## A table of change in volume per atom and distance to the site's neighbours for point defects in crystals that contain carbon

Each row of the table below is one of 7 point defects in crystals that contain carbon. The columns give the change in volume per atom and distance to the site's neighbours, which we calculated with SevenNet-0 in SevenNet.

```
crystal    crystal structure    defect  change in volume (%)  mean distance to neighbours (Å)
Si7SnC8                  R3m   14.3% P                  0.34                            1.907
Si6SnC7                  R3m   4.76% B                  1.20                            2.034
Ti4NbC2N3                R3m   8.33% O                 -0.03                            2.160
TiNbC2                  R-3m     25% B                  2.51                            2.279
Nb2CN                   Imm2   12.5% B                  1.21                            2.327
Ta6NbC7                 R-3m  4.76% Si                  2.05                            2.476
Hf6C5                   C2/m    20% Cl                  3.95                            2.511
```

When we sorted the crystals by change in volume per atom, the distance to the site's neighbours mostly rose along with it: where the change in volume per atom was larger, the distance to the site's neighbours was usually larger too. The trend did not hold for every pair. Si7SnC8 with 14.3% P had the larger change in volume per atom (0.34 % against -0.03 %), yet its distance to the site's neighbours (1.907 Å) was smaller than that of Ti4NbC2N3 with 8.33% O (2.160 Å).